### Crystals that contain aluminium: calculated volume per atom, minimum direct gap and formation energy

In a series of Quantum ESPRESSO 7.5 calculations with PBEsol, the volume per atom, minimum direct gap and formation energy were determined for 12 crystals that contain aluminium, and the table summarizes the outcome.

| crystal | volume per atom (Å³) | minimum direct gap (eV) | formation energy (eV/atom) |
|---|---|---|---|
| SrAl2B2S7 (R32) | 26.29 | 2.43 | -0.89 |
| Na2AlH4ClO4 (P4/nmm) | 11.80 | 4.47 | -1.73 |
| La2ScAlSe6 (Fm-3m) | 24.24 | 0.70 | -1.35 |
| AlAgPt3O8 (R3m) | 11.71 | 1.11 | -0.83 |
| Al3Sb2P (Cmc2_1) | 25.81 | 1.33 | -0.25 |
| Al2In5As6P (Imm2) | 26.17 | 0.22 | -0.25 |
| ScAlGa2Se6 (R3) | 21.66 | 0.84 | -0.79 |
| BaZrAl2O6 (I-42m) | 10.64 | 3.02 | -3.00 |
| Sc2AlBiO6 (R3) | 11.78 | 2.56 | -2.80 |
| Y2ScAlO6 (P4/mmm) | 11.21 | 2.36 | -3.21 |
| YAlInN3 (I4mm) | 12.03 | 1.01 | -0.83 |
| Al5AsP4 (R3m) | 20.90 | 2.21 | -0.55 |

On the whole, the formation energy is higher where the volume per atom is larger, even if not every pair of crystals follows this pattern. An exception to the trend appears when SrAl2B2S7 is compared with Al5AsP4. The volume per atom of SrAl2B2S7, 26.29 Å³, is larger than that of Al5AsP4, 20.90 Å³, and still its formation energy is lower, -0.89 eV/atom against -0.55 eV/atom. A second departure from this tendency appears for La2ScAlSe6 and AlAgPt3O8: although La2ScAlSe6 has the larger volume per atom (24.24 Å³ against 11.71 Å³), its formation energy of -1.35 eV/atom is lower than the -0.83 eV/atom found for AlAgPt3O8. The 5 crystals that contain oxygen have a mean volume per atom of 11.43 Å³, while the remaining crystals average 22.44 Å³. At the upper end of the volume per atom values stands SrAl2B2S7 with 26.29 Å³, and at the lower end stands BaZrAl2O6 with 10.64 Å³.